Using UPET and PET-OMat-S, we calculated the volumes per atom for 11 crystals of three elements, and the table shows the results. Unlike the other properties, the mean atomic mass needs no calculation beyond simple arithmetic, since it comes straight from the formula.

| crystal | structure | mean atomic mass (u) | volume per atom (Å³) |
|---|---|---|---|
| NbAlC2 | P3m1 | 36.0 | 12.3 |
| Al2Ni7Ge2 | P-6m2 | 55.5 | 12.3 |
| Zn2NiCu | Pmmm | 63.2 | 12.5 |
| NiCu2Ag | Pmm2 | 73.4 | 13.1 |
| TiNbSi4 | Pmma | 42.2 | 14.7 |
| ErSbO4 | I-4m2 | 58.8 | 15.0 |
| ZnNiS4 | P2_1/c | 42.1 | 16.5 |
| InPt5Pb | P4/mmm | 185.3 | 18.6 |
| YGaSb2 | C222_1 | 100.5 | 25.9 |
| Al2BiAs | P3m1 | 84.5 | 28.3 |
| LaAsTe | Pnma | 113.8 | 28.9 |

Averaged over the 4 crystals that contain nickel, the volume per atom is 13.6 Å³. Averaged over all the others, it is 20.5 Å³. The volume per atom generally follows the mean atomic mass. Crystals with a higher mean atomic mass mostly show a larger volume per atom, even if not all of them do. The trend does not hold for Zn2NiCu and ZnNiS4. With 63.2 u against 42.1 u, Zn2NiCu is the one whose mean atomic mass is higher, but its volume per atom is smaller (12.5 Å³ against 16.5 Å³).